# Table of change in volume per atom and substitution energy for point defects in crystals that contain tin

The table lists change in volume per atom and substitution energy for 20 point defects in crystals that contain tin, calculated with PBE in GPAW 26.7.0.

```
crystal      crystal structure                                                               defect  change in volume (%)  substitution energy (eV)
SnSe2                 I4_1/amd                                           Al-doped, cell of 24 atoms                  -2.9                     -0.35
Si3Ge4Sn                  Amm2    Al-doped, −2% biaxial strain in the (001) plane, cell of 32 atoms                  -0.5                     -0.20
LiScSn            half-Heusler                                           Zn-doped, cell of 24 atoms                   0.1                     -0.18
Si4Ge3Sn                    Cm                                           Ga-doped, cell of 32 atoms                  -1.4                     -0.13
GeSn               zinc blende                                           Al-doped, cell of 32 atoms                  -1.4                      0.07
Ge2SnTeSe2                P3m1                                           In-doped, cell of 24 atoms                  -0.9                      0.09
Ge4Sn                      R3m                                            P-doped, cell of 30 atoms                  -1.7                      0.12
BeSnAs2                    R3m                                           In-doped, cell of 28 atoms                  -0.1                      0.13
Ge2Sn4Te5Se               P3m1                                           In-doped, cell of 36 atoms                  -0.8                      0.18
SiGe6Sn                   P3m1                                            P-doped, cell of 32 atoms                   0.1                      0.24
ZnSnAsP                   Pmm2                                           Cd-doped, cell of 32 atoms                   1.4                      0.39
Si14GeSn                 P-42m                                           Al-doped, cell of 32 atoms                   0.8                      0.65
SnSe                 rock salt                                           Ag-doped, cell of 32 atoms                  -1.0                      0.67
Si2GeSn                   P3m1                                           Bi-doped, cell of 32 atoms                   1.0                      0.85
NaSn2As2                  R-3m                                           Ge-doped, cell of 35 atoms                   0.3                      0.95
Si8GeSn                    R3m                                           Bi-doped, cell of 40 atoms                   0.3                      1.04
Si7Sn                    P-43m                                           Bi-doped, cell of 32 atoms                   2.2                      1.29
Ba2TiSnO6                Fm-3m                                           In-doped, cell of 40 atoms                   1.2                      1.88
Ba2SnO4                 I4/mmm                                           In-doped, cell of 35 atoms                   1.0                      2.29
HfSnO4                    Cmmm  Bi-doped, +1.6% biaxial strain in the (100) plane, cell of 24 atoms                   1.6                      2.32
```

The highest substitution energy belongs to Bi-doped HfSnO4 (2.32 eV), the lowest substitution energy to Al-doped SnSe2 (-0.35 eV). Crystals with a larger change in volume per atom mostly have a higher substitution energy, with some exceptions. One exception: the change in volume per atom of Zn-doped LiScSn is larger than that of Ag-doped SnSe, 0.1 % against -1.0 %, yet its substitution energy, -0.18 eV, is lower than 0.67 eV. The same holds for Al-doped Si3Ge4Sn and P-doped Ge4Sn, with -0.5 % and -1.7 % for change in volume per atom, and -0.20 eV and 0.12 eV for substitution energy. So Al-doped Si3Ge4Sn combines the larger change in volume per atom with the lower substitution energy. For the 3 crystals that contain oxygen, mean substitution energy is 2.16 eV. For all others it is 0.34 eV. The defect energies are for neutral defects, with atoms exchanged with the pure elements.